For 13 films with (001) faces, surface energy, minimum direct gap and electron affinity were calculated with PBEsol in Quantum ESPRESSO and are given in the table.

```
crystal,crystal structure,film,surface energy (J/m²),minimum direct gap (eV),electron affinity (eV)
GaInO3(001),C2/m,5.9 Å,1.218,0.8,5.9
CaTe(001),rock salt,12.6 Å,0.353,1.6,3.1
MgGeO3(001),Pnma,9.9 Å,1.389,2.0,4.8
ZrTiO4(001),P2/c,5.1 Å,1.100,2.7,3.3
ZrO2(001),Pnma,6.5 Å,1.094,3.7,3.1
NaI(001),rock salt,12.8 Å,0.116,3.7,2.3
NbGaO4(001),C2/m,6.3 Å,0.675,3.9,3.2
HfO2(001),I4_1/amd,7.8 Å,1.357,3.9,2.1
RbCl(001),rock salt,13.1 Å,0.116,4.8,1.3
CaBr2(001),Pnnm,4.3 Å,0.232,4.8,2.6
KCl(001),rock salt,9.4 Å,0.131,5.0,1.2
LiCl(001),rock salt,10.2 Å,0.174,6.0,1.2
NaPF6(001),Fm-3m,3.9 Å,0.104,7.2,2.0
```

In most pairs of crystals, the one with the larger electron affinity also had the higher surface energy. Against this tendency, NbGaO4(001) had a larger electron affinity than HfO2(001) (3.2 eV and 2.1 eV) but a lower surface energy (0.675 J/m² and 1.357 J/m²).